We look at 8 films with (0001) faces. The table gives their surface energy and mean nearest-neighbour distance. The values were calculated in the chgnet package with CHGNet 0.3.0.

```
crystal,crystal structure,film,surface energy (J/m²),mean nearest-neighbour distance (Å)
Si3N4(0001),P6_3/m,4.4 Å,2.3,1.6772
Ir(0001),hcp,20.0 Å,1.7,2.6937
Co3Ir(0001),P6_3/mmc,4.1 Å,1.5,2.4538
Cu(0001),P6_3/mmc,4.1 Å,0.9,2.5216
Y2O3(0001),P-3m1,17.4 Å,0.6,2.2923
La(0001),P6_3/mmc,6.1 Å,0.4,3.5743
WSn2(0001),P6_222,7.5 Å,0.1,2.7770
Cs(0001),hcp,13.2 Å,0.0,5.5031
```

As a rule, the surface energy is lower in the crystals whose mean nearest-neighbour distance is larger. The rule is not strict. The trend fails for Ir(0001) and Y2O3(0001). Their mean nearest-neighbour distance values are 2.6937 Å and 2.2923 Å. Their surface energy values are 1.7 J/m² and 0.6 J/m². The surface energy of Ir(0001) is higher, although its mean nearest-neighbour distance is larger. The mean nearest-neighbour distance ranges from 1.6772 Å for Si3N4(0001) to 5.5031 Å for Cs(0001).